The lattice parameter a and elastic constant C12 of 6 crystals of space group Fm-3m that contain fluorine were determined by MACE-MPA-0 calculations in MACE and are presented below.

| crystal | a (Å) | C12 (GPa) |
|---|---|---|
| Cs2ZnMoF6 | 9.9464 | 11 |
| Cs2TlMoF6 | 9.6848 | 10 |
| Cs2NaMoF6 | 9.0819 | 27 |
| Cs2NaCrF6 | 8.9071 | 27 |
| ZrMnF6 | 8.3634 | 37 |
| ZrCoF6 | 8.1770 | 41 |

The data indicate an inverse tendency: where the elastic constant C12 is higher, the lattice parameter a is mostly smaller. A counterexample is given by Cs2ZnMoF6 and Cs2TlMoF6. With an elastic constant C12 of 11 GPa, Cs2ZnMoF6 exceeds Cs2TlMoF6 (10 GPa) in this respect, but its lattice parameter a, 9.9464 Å, is larger than the 9.6848 Å found for Cs2TlMoF6. For the 3 entries that contain molybdenum, the mean elastic constant C12 amounts to 16 GPa, as against 35 GPa for the rest.